Films with (001) faces compared by surface energy, electron affinity, band gap and ionisation energy

VASP 6.6.1 calculations at the PBEsol level gave the surface energy, electron affinity, band gap and ionisation energy of 13 films with (001) faces shown in the table.

| crystal | crystal structure | film | surface energy (J/m²) | electron affinity (eV) | band gap (eV) | ionisation energy (eV) |
|---|---|---|---|---|---|---|
| Al2Si2O7(001) | C2/c | 8.8 Å | 1.49 | 2.207 | 4.746 | 7.0 |
| SrHfO3(001) | Pnma | 8.6 Å | 1.40 | 2.213 | 3.598 | 5.8 |
| AlGaO3(001) | C2/m | 16.7 Å | 1.32 | 4.779 | 1.913 | 6.7 |
| ZrSiO4(001) | I4_1/a | 7.8 Å | 1.09 | 3.274 | 4.179 | 7.5 |
| LiInO2(001) | I4_1/amd | 9.3 Å | 0.88 | 4.203 | 1.109 | 5.3 |
| LiCu2F5(001) | Cmcm | 4.9 Å | 0.47 | 7.259 | 0.213 | 7.5 |
| PtI2(001) | P2_1/c | 6.8 Å | 0.44 | 5.168 | 0.341 | 5.5 |
| ZnBi(001) | Pbca | 4.1 Å | 0.33 | 3.461 | 0.604 | 4.1 |
| NaSb(001) | P2_1/c | 16.4 Å | 0.23 | 2.756 | 0.678 | 3.4 |
| KNa2SbS4(001) | I-42m | 3.9 Å | 0.20 | 3.825 | 2.408 | 6.2 |
| LiAgF4(001) | P2_1/c | 8.1 Å | 0.20 | 7.723 | 1.103 | 8.8 |
| AgBr(001) | rock salt | 14.2 Å | 0.19 | 4.603 | 0.625 | 5.2 |
| K2MgH2F2(001) | I4/mmm | 6.6 Å | 0.14 | 0.740 | 3.450 | 4.2 |

The largest electron affinity in the table is that of LiAgF4(001), 7.723 eV, and the smallest is that of K2MgH2F2(001), 0.740 eV. There is a tendency for the band gap to be smaller in crystals whose electron affinity is larger. AlGaO3(001) has a larger electron affinity than ZnBi(001) (4.779 eV against 3.461 eV), but its band gap is larger (1.913 eV against 0.604 eV). For the 3 crystals that contain lithium, the mean electron affinity is 6.395 eV. The rest have a mean of 3.303 eV.